# Calculated gap between filled and empty levels and maximum atomic spin moment, point defects in crystals that contain oxygen

I computed gap between filled and empty levels and maximum atomic spin moment for 8 point defects in crystals that contain oxygen with r2SCAN, using VASP. The results are in the table.

```json
[
  {"crystal": "KPd2O3", "crystal structure": "R-3m", "defect": "K vacancy, cell of 23 atoms", "gap between filled and empty levels (eV)": 0.0, "max. spin moment of an atom (μB)": 0.1},
  {"crystal": "Hf3SiO8", "crystal structure": "Immm", "defect": "Sb-doped, cell of 48 atoms", "gap between filled and empty levels (eV)": 0.2, "max. spin moment of an atom (μB)": 0.3},
  {"crystal": "LaGaO3", "crystal structure": "R-3c", "defect": "Pb-doped, cell of 40 atoms", "gap between filled and empty levels (eV)": 0.3, "max. spin moment of an atom (μB)": 0.3},
  {"crystal": "Sc2GaInO6", "crystal structure": "R3", "defect": "Sc vacancy (site 1 of 2), cell of 39 atoms", "gap between filled and empty levels (eV)": 0.4, "max. spin moment of an atom (μB)": 0.6},
  {"crystal": "CaO", "crystal structure": "rock salt", "defect": "6.25% Ge", "gap between filled and empty levels (eV)": 0.0, "max. spin moment of an atom (μB)": 0.7},
  {"crystal": "NiO", "crystal structure": "rock salt", "defect": "12.5% Au", "gap between filled and empty levels (eV)": 0.0, "max. spin moment of an atom (μB)": 1.7},
  {"crystal": "SiO2", "crystal structure": "P4_12_12", "defect": "12.5% Fe", "gap between filled and empty levels (eV)": 1.0, "max. spin moment of an atom (μB)": 3.3},
  {"crystal": "Zn2CdO3", "crystal structure": "Cm", "defect": "8.33% Mn", "gap between filled and empty levels (eV)": 0.0, "max. spin moment of an atom (μB)": 4.4}
]
```

In this table the gap between filled and empty levels does not follow the maximum atomic spin moment in any clear way.